Calculated density and volume per atom for crystals of space group C2/m

For 9 crystals of space group C2/m, the density and volume per atom were calculated with MACE-MPA-0+D3(BJ), using MACE 0.3.16. The results are given in the following table. The column for mean atomic mass is obtained from the formula of each crystal and not from the calculations.

| crystal | density (g/cm³) | mean atomic mass (u) | volume per atom (Å³) |
|---|---|---|---|
| Mg2P2O7 | 3.13 | 20 | 10.73 |
| AlIn4N5 | 7.82 | 56 | 11.81 |
| Ce3TiO8 | 6.68 | 50 | 12.34 |
| Ce3HfO8 | 7.93 | 61 | 12.69 |
| Ce3ZrO8 | 6.91 | 53 | 12.80 |
| TaPb2BiO6 | 9.85 | 90 | 15.18 |
| BiSbS3 | 5.81 | 85 | 24.42 |
| TaCl4 | 4.35 | 65 | 24.62 |
| CuAsBr4 | 4.79 | 76 | 26.46 |

The volume per atom ranges from 10.73 Å³ for Mg2P2O7 to 26.46 Å³ for CuAsBr4. As a tendency, the crystals whose mean atomic mass is higher also show a larger volume per atom. TaPb2BiO6 and TaCl4 do not follow the tendency. The mean atomic mass is 90 u for TaPb2BiO6 and 65 u for TaCl4, so higher for TaPb2BiO6, while the volume per atom of TaPb2BiO6 (15.18 Å³) is smaller than that of TaCl4 (24.62 Å³).